For 7 crystals of four elements we calculated the mean nearest-neighbour distances with LDA in SIESTA 5.4.2. The values are set out in the following table. The mean atomic mass is derived from the formula, not from the calculations.

```
crystal,mean nearest-neighbour distance (Å),mean atomic mass (u)
NaLiGa2Te4 (I-4),2.68,84.97
ZnPbSbAs (I2_12_12_1),2.55,117.32
HfTiSe2S2 (Pm),2.47,74.74
HfTiCN (R3m),2.17,63.09
Si2GeSnC (Cm),2.08,51.90
Si7Ge3SnC5 (Pm),2.01,37.08
ZrHfTi2O8 (C222),1.96,41.12
```

The data suggest that the mean atomic mass is generally higher for crystals with a larger mean nearest-neighbour distance. Compare NaLiGa2Te4 with ZnPbSbAs: mean nearest-neighbour distance 2.68 Å against 2.55 Å, mean atomic mass 84.97 u against 117.32 u. Here the larger mean nearest-neighbour distance comes with a lower mean atomic mass, contrary to the tendency.